**Volume per atom, density and formation energy of crystals of space group Pmm2**

This table gives calculated values of the volume per atom, density and formation energy for 11 crystals of space group Pmm2, obtained with PBEsol in GPAW. The mean atomic mass is obtained from the formula alone and is not an outcome of the calculations.

\begin{tabular}{lrrrr}
\hline
crystal & volume per atom (Å³) & density (g/cm³) & formation energy (eV/atom) & mean atomic mass (u) \\
\hline
Na2Cd2TeC & 24.37 & 4.661 & 0.2486 & 68.4 \\
GePb6C5 & 20.07 & 9.485 & 1.2981 & 114.7 \\
Ag2AuRu & 15.96 & 13.366 & 0.3508 & 128.4 \\
Cu3Ag3GeSn & 15.46 & 9.476 & 0.0508 & 88.2 \\
BaZr2PbO6 & 14.48 & 7.146 & -2.9573 & 62.3 \\
NbV2NiSi4 & 13.21 & 5.747 & -0.3994 & 45.7 \\
Cu6SiSn & 12.81 & 8.554 & -0.0508 & 66.0 \\
Mg2ZrSiO6 & 11.87 & 3.691 & -2.6768 & 26.4 \\
Ta5MoN6 & 10.53 & 14.260 & -1.1929 & 90.4 \\
TaVCN & 9.95 & 10.762 & -0.7399 & 64.5 \\
Nb3VN4 & 9.92 & 8.067 & -1.2935 & 48.2 \\
\hline
\end{tabular}

There is a general tendency for the formation energy to be higher where the volume per atom is larger. The tendency does not hold for BaZr2PbO6 and TaVCN. The volume per atom of BaZr2PbO6, 14.48 Å³, is larger than that of TaVCN, 9.95 Å³, but its formation energy, -2.9573 eV/atom, is lower than the -0.7399 eV/atom of TaVCN. Na2Cd2TeC has the largest volume per atom in the table (24.37 Å³). The smallest volume per atom is found for Nb3VN4 (9.92 Å³).